Computed volume per atom, density and density of states near the Fermi level: crystals that contain silicon

The table lists volume per atom, density and density of states near the Fermi level for 8 crystals that contain silicon, calculated with vdW-DF-cx in SIESTA. Mean atomic masses come directly from the formulas, not from the calculations.

```
crystal     structure  volume per atom (Å³)  density (g/cm³)  mean atomic mass (u)  DOS within 0.2 eV of the Fermi level (states/eV per atom)
RuSi2        fluorite                15.300              5.7                 52.41                                                        0.8
HfTi2MoSi4       Pmm2                15.451              6.5                 60.31                                                        0.5
HfTiSi2          Cmmm                15.960              7.3                 70.63                                                        0.5
Hf2TiNbSi4       Pmmm                16.221              7.8                 76.26                                                        0.5
ZrSi2            Cmcm                16.631              4.9                 49.13                                                        0.2
Si3Ge2C         I-4m2                17.519              3.8                 40.25                                                        0.1
Si5Sn             R32                18.073              4.0                 43.19                                                        0.4
SiSn             P3m1                27.620              4.4                 73.40                                                        0.2
```

Of all entries, Hf2TiNbSi4 has the highest density, at 7.8 g/cm³, and Si3Ge2C the lowest, at 3.8 g/cm³. Crystals whose mean atomic mass is higher tend to have a higher density as well. Compared with RuSi2, SiSn has a higher mean atomic mass (73.40 u, 52.41 u) and still a lower density (4.4 g/cm³, 5.7 g/cm³). Despite heavier atoms, SiSn is less dense than RuSi2, since its volume per atom is 27.620 Å³ compared with 15.300 Å³ for RuSi2. The 3 crystals that contain titanium have a mean density of 7.2 g/cm³, the others one of 4.6 g/cm³.